### Crystals that contain ruthenium: formation energy and volume per atom

The table lists the formation energy and volume per atom of 6 crystals that contain ruthenium, calculated with PBEsol in VASP. The mean atomic masses were not computed but derived from the formulas.

```
crystal,structure,formation energy (eV/atom),mean atomic mass (u),volume per atom (Å³)
TiTa4Ru5,P4/mmm,-0.3813,127.70,15.197
AgRh2Ru,P3m1,0.2087,103.69,14.240
Mn3PtRu2Sb3,P3m1,-0.0416,103.03,18.269
La2InRu6Si3,Pmm2,-0.4342,90.28,17.331
SrRu2PbO6,Fm-3m,-1.4512,59.30,12.085
CoPtRuSi6,I4mm,-0.4867,58.18,14.341
```

For most crystals, the higher the mean atomic mass, the higher the formation energy. TiTa4Ru5 and AgRh2Ru go against this. TiTa4Ru5 has the higher mean atomic mass (127.70 u against 103.69 u), yet its formation energy, -0.3813 eV/atom, is lower than that of AgRh2Ru, 0.2087 eV/atom. SrRu2PbO6 and CoPtRuSi6 nearly match in mean atomic mass (59.30 u and 58.18 u), whereas their formation energies stand clearly apart at -1.4512 eV/atom and -0.4867 eV/atom. At 0.2087 eV/atom, the formation energy of AgRh2Ru is the highest in the table. At -1.4512 eV/atom, that of SrRu2PbO6 is the lowest.